The table below lists the maximum gap near the Fermi level and maximum atomic spin moment of 15 point defects in crystals that contain silicon, as calculated with LDA in GPAW. Before the present calculations, PBEsol had been used to relax the crystal structures.

| crystal | crystal structure | defect | max. gap near the Fermi level (eV) | max. spin moment of an atom (μB) |
|---|---|---|---|---|
| HfSiO4 | F-43m | Bi-doped, cell of 24 atoms | 3.757 | 0.140 |
| SiO2 | C2 | Si vacancy (site 1 of 3), cell of 23 atoms | 4.458 | 0.600 |
| Sc2Si2O7 | C2/m | 16.7% Mg | 4.257 | 0.150 |
| Si3N4 | P31c | Bi-doped, cell of 28 atoms | 1.971 | 0.151 |
| SiGe5N8 | Pm | Ge vacancy (site 2 of 5), cell of 27 atoms | 1.826 | 0.371 |
| Si5GeN8 | Pm | 12.5% C | 2.760 | 0.215 |
| HfSi5N8 | I-4 | N interstitial, cell of 29 atoms | 1.902 | 0.140 |
| SiGeN2O | Cm | Ge vacancy, cell of 29 atoms | 2.841 | 0.395 |
| Si3Ge2SnN8 | C2 | In-doped, cell of 28 atoms | 1.934 | 0.085 |
| SiGeO4 | Pmn2_1 | 12.5% N | 1.628 | 0.298 |
| TiSiO4 | P321 | Ag-doped, cell of 36 atoms | 2.763 | 0.782 |
| MgZnSiO4 | I2_12_12_1 | Zn vacancy, cell of 27 atoms | 3.585 | 0.171 |
| Si2GeO6 | C2 | 16.7% N | 3.328 | 0.295 |
| In2Si2O7 | C2/m | Bi-doped, cell of 33 atoms | 1.305 | 0.174 |
| Ge2SiN4 | Cc | N interstitial, cell of 29 atoms | 1.029 | 0.170 |

A comparison of maximum atomic spin moment and maximum gap near the Fermi level across the table reveals no clear trend. An almost identical maximum atomic spin moment, 0.171 μB for the Zn vacancy in MgZnSiO4 and 0.170 μB for the N interstitial in Ge2SiN4, does not lead to a similar maximum gap near the Fermi level. The values are 3.585 eV and 1.029 eV.